This table lists the bulk modulus and lattice parameter a of 9 crystals with the wurtzite structure, calculated with RPBE in SIESTA.

```
crystal  bulk modulus (GPa)  a (Å)
HfN                   180.2  3.501
GaN                   151.4  3.258
GaP                    71.4  3.939
GaAs                   56.3  4.127
ZnTe                   43.6  4.426
GaSb                   42.2  4.456
HgTe                   41.8  4.727
CdTe                   34.2  4.731
MgTe                   32.4  4.672
```

The lattice parameter a ranges from 3.258 Å for GaN to 4.731 Å for CdTe. The bulk modulus and the lattice parameter a broadly move in opposite directions: where the bulk modulus is higher, the lattice parameter a is usually smaller.

The tendency does not hold for HfN and GaN. Although the bulk modulus of HfN is higher (180.2 GPa compared with 151.4 GPa), its lattice parameter a, 3.501 Å, is larger than that of GaN, 3.258 Å. Separating the 4 crystals that contain tellurium from the others gives mean values of the lattice parameter a of 4.639 Å and 3.856 Å, respectively.